Using PBEsol in the unnamed plane-wave code, I worked out the mean nearest-neighbour distance and formation energy for 11 crystals of space group Pm, and these calculated values make up the table below. The mean atomic mass was not calculated but simply worked out from each formula.

```
crystal	mean nearest-neighbour distance (Å)	mean atomic mass (u)	formation energy (eV/atom)
Al2AgAu	2.627	90	-0.2551
Si5Ge5SnC	2.259	53	0.2195
Al3In9S14	2.501	60	-0.6312
NiCu2Ag2PdSn2	2.690	93	-0.0837
Ta3Nb5N8	2.185	70	-1.2976
Ta2NbMoC3	2.150	84	-0.4780
Ti5Ni4Pt4Ge3	2.479	92	-0.6322
Ca3AgAu2Sb2P	2.777	100	-0.7876
ZrHf2TiO8	2.019	52	-3.3943
GeSn5N8	1.979	56	0.1897
CoNi6PtSi8	2.276	52	-0.6157
```

Of the crystals in the table, Ca3AgAu2Sb2P has the largest mean nearest-neighbour distance (2.777 Å) and GeSn5N8 has the smallest mean nearest-neighbour distance (1.979 Å). Crystals whose mean nearest-neighbour distance is larger mostly turn out to have a higher mean atomic mass as well. CoNi6PtSi8 and Ta2NbMoC3 are a case where the tendency fails, since CoNi6PtSi8 has the larger mean nearest-neighbour distance (2.276 Å compared with 2.150 Å) but a mean atomic mass that is lower (52 u compared with 84 u). Although the mean nearest-neighbour distance of Al3In9S14 (2.501 Å) is very close to that of Ti5Ni4Pt4Ge3 (2.479 Å), the mean atomic mass is quite different: 60 u against 92 u.